Comparison of crystals of space group P-3m1 by mean nearest-neighbour distance and formation energy

We calculated the mean nearest-neighbour distance and formation energy of 15 crystals of space group P-3m1 with PBEsol in VASP 6.6.1 and list the results below. Unlike the other columns, the mean atomic mass comes from the formula, not from the calculations.

| crystal | mean nearest-neighbour distance (Å) | mean atomic mass (u) | formation energy (eV/atom) |
|---|---|---|---|
| YAl5N6 | 2.079 | 25.65 | -1.3249 |
| ScInBN3 | 1.748 | 35.43 | -0.1896 |
| ZnCu5O6 | 2.094 | 39.93 | -0.6335 |
| Al3NiCu | 2.407 | 40.64 | -0.4245 |
| MnCoS2 | 2.294 | 44.50 | -0.5235 |
| Li2TaO2 | 1.905 | 45.37 | -1.7062 |
| Li2Ag4O3 | 2.159 | 54.82 | -0.4861 |
| In2Fe9GeC3 | 2.041 | 56.06 | -0.0354 |
| Ba3SrTa2O9 | 2.180 | 67.03 | -3.0709 |
| Al2CdPt | 2.566 | 90.36 | -0.4108 |
| NiRu5 | 2.584 | 94.01 | 0.0488 |
| Co2NiPdSn4 | 2.568 | 94.73 | -0.2578 |
| GePb2S3 | 2.827 | 97.20 | -0.4334 |
| Ag3Pd2 | 2.648 | 107.29 | 0.1846 |
| In3Pt2 | 2.726 | 146.92 | -0.4886 |

Crystals with a larger mean nearest-neighbour distance tend to have a higher mean atomic mass as well. The trend does not hold for Al3NiCu relative to In2Fe9GeC3. The mean nearest-neighbour distance is larger for Al3NiCu (2.407 Å) than for In2Fe9GeC3 (2.041 Å), while the mean atomic mass is lower for Al3NiCu (40.64 u) than for In2Fe9GeC3 (56.06 u). No crystal in the table exceeds GePb2S3 in mean nearest-neighbour distance, at 2.827 Å, and none falls below ScInBN3, at 1.748 Å.